Calculated Fermi velocity, mean nearest-neighbour distance and formation energy of crystals that contain bismuth

For 9 crystals that contain bismuth, we calculated the Fermi velocity, mean nearest-neighbour distance and formation energy with r2SCAN, using the unnamed code, and the results are collected in the table below. The mean atomic mass in the table is not a calculated result, but follows directly from the chemical formula.

| crystal | mean atomic mass (u) | mean Fermi velocity (×10⁵ m/s) | mean nearest-neighbour distance (Å) | formation energy (eV/atom) |
|---|---|---|---|---|
| Mg2Bi (P6/mmm) | 85.9 | 9.73 | 3.091 | 0.1125 |
| Zn2Bi (P6/mmm) | 113.2 | 12.05 | 2.726 | 0.2176 |
| TlBi (CsCl type) | 206.7 | 10.92 | 3.426 | 0.1356 |
| CdGeBiP (R3m) | 106.2 | 9.64 | 2.562 | 0.0963 |
| InNi2Bi (P4mm) | 110.3 | 5.30 | 2.557 | 0.1694 |
| Ti2TaBi (P4/mmm) | 121.4 | 3.35 | 2.891 | −0.1213 |
| InBi (NiAs type) | 161.9 | 8.32 | 3.144 | 0.0492 |
| PtBi2 (CdI2 type) | 204.3 | 8.68 | 2.769 | −0.2201 |
| Cd2BiCl (R3m) | 117.3 | 3.66 | 2.820 | −0.3323 |

Among these crystals, Zn2Bi has the highest Fermi velocity at 12.05 ×10⁵ m/s, while Ti2TaBi has the lowest at 3.35 ×10⁵ m/s. The Fermi velocity and the formation energy largely move together, so a higher Fermi velocity mostly comes with a higher formation energy. An exception is CdGeBiP: its Fermi velocity is higher than that of InNi2Bi (9.64 ×10⁵ m/s against 5.30 ×10⁵ m/s), yet its formation energy is lower (0.0963 eV/atom against 0.1694 eV/atom).